The table below lists the surface energy, band gap and electron affinity of 11 films that contain tin, calculated at the r2SCAN level with GPAW.

```
crystal,crystal structure,film,surface energy (J/m²),band gap (eV),electron affinity (eV)
Cs2SnI6(111),Fm-3m,20.0 Å,0.066,0.612,5.295
Si3Ge2SnC2(11-20),P3m1,3.6 Å,0.730,1.170,3.961
ZnSnAsP(010),Cc,12.2 Å,0.735,0.767,4.453
BaSnS2(010),P2_1/c,18.1 Å,0.248,2.171,1.846
PtSnSe(001),P2_13,12.7 Å,0.891,0.572,4.625
Rb2SnBr6(111),Fm-3m,6.1 Å,0.074,2.187,4.508
Cu2SnS3(010),Cc,17.5 Å,0.503,0.228,4.777
GeSnTeSe(11-20),R3m,8.4 Å,0.241,0.952,4.005
ZnSnSb2(110),I-42d,8.9 Å,0.543,0.242,4.483
Si2SnN4(010),P2_1/m,4.6 Å,2.374,0.252,5.622
Cs2SnCl6(111),Fm-3m,18.6 Å,0.083,3.306,3.830
```

In general, a larger electron affinity goes along with a smaller band gap in this set. This trend does not hold for every pair, however. Of Cs2SnI6(111) and ZnSnSb2(110), Cs2SnI6(111) has the larger electron affinity (5.295 eV against 4.483 eV), yet its band gap (0.612 eV) is larger than that of ZnSnSb2(110) (0.242 eV). Another case of this kind is Rb2SnBr6(111), whose electron affinity of 4.508 eV exceeds the 4.005 eV of GeSnTeSe(11-20), yet whose band gap of 2.187 eV is larger than the corresponding 0.952 eV. The electron affinity of Rb2SnBr6(111) (4.508 eV) is close to that of ZnSnSb2(110) (4.483 eV), yet the two differ markedly in band gap, with 2.187 eV against 0.242 eV.